Calculated density, lattice parameter c and formation energy of crystals of space group Cmcm that contain nitrogen

The table lists density, lattice parameter c and formation energy for 8 crystals of space group Cmcm that contain nitrogen, all calculated with r2SCAN+rVV10 in VASP.

| crystal | density (g/cm³) | c (Å) | formation energy (eV/atom) |
|---|---|---|---|
| AlB2N3 | 2.7 | 5.867 | -1.14 |
| ScB2N3 | 3.3 | 5.239 | -1.08 |
| GaB2N3 | 3.8 | 6.059 | -0.84 |
| B3PN2 | 2.3 | 6.852 | -0.71 |
| InB2N3 | 4.8 | 5.798 | -0.51 |
| B3P2N | 2.2 | 7.054 | -0.37 |
| GaIn2N3 | 7.0 | 4.819 | -0.17 |
| GaP2N3 | 4.4 | 5.370 | 0.20 |

Looking at the lattice parameter c alone, the range runs from 4.819 Å for GaIn2N3 to 7.054 Å for B3P2N. Crystals with a larger lattice parameter c mostly have a lower density, though not without exceptions. InB2N3 runs against this: its lattice parameter c is larger than that of ScB2N3 (5.798 Å against 5.239 Å), yet its density, 4.8 g/cm³, is higher than the 3.3 g/cm³ of ScB2N3. The 3 crystals that contain phosphorus have a mean lattice parameter c of 6.425 Å, the others one of 5.556 Å. Down the group, the lattice parameter c shows no steady trend: AlB2N3 5.867 Å, GaB2N3 6.059 Å, InB2N3 5.798 Å. With a lattice parameter c of 5.867 Å and 5.798 Å, AlB2N3 and InB2N3 are close, but their density differs clearly, 2.7 g/cm³ against 4.8 g/cm³.